Table lists 8 crystals of space group P4/mmm with effective electron mass and effective hole mass, calculated with PBEsol in SIESTA 5.4.2. Structures relaxed beforehand with r2SCAN. Note on mean atomic mass: derived from the formula only.

| crystal | electron mass (mₑ) | hole mass (mₑ) | mean atomic mass (u) |
|---|---|---|---|
| BaTiAl2O6 | 0.89 | 1.79 | 34 |
| Sr2Zr3SnO9 | 0.88 | 1.62 | 47 |
| BaSc2ZrO6 | 0.74 | 0.92 | 41 |
| BaZrAl2O6 | 0.58 | 0.79 | 38 |
| BaHfAl2O6 | 0.52 | 2.03 | 47 |
| LaLuAl2O6 | 0.48 | 0.85 | 46 |
| Sr3Hf2SnO9 | 0.41 | 1.28 | 59 |
| HfSnPb2O6 | 0.29 | 1.68 | 81 |

BaTiAl2O6 has the largest effective electron mass in the table, 0.89 mₑ. HfSnPb2O6 has the smallest, 0.29 mₑ. In most rows a higher mean atomic mass goes with a smaller effective electron mass. Sr2Zr3SnO9 and BaZrAl2O6 go against the trend. Mean atomic mass: 47 u and 38 u. Effective electron mass: 0.88 mₑ and 0.58 mₑ, so the effective electron mass of Sr2Zr3SnO9 is larger. 3 crystals contain hafnium. Their mean effective electron mass is 0.41 mₑ, against 0.71 mₑ for the rest.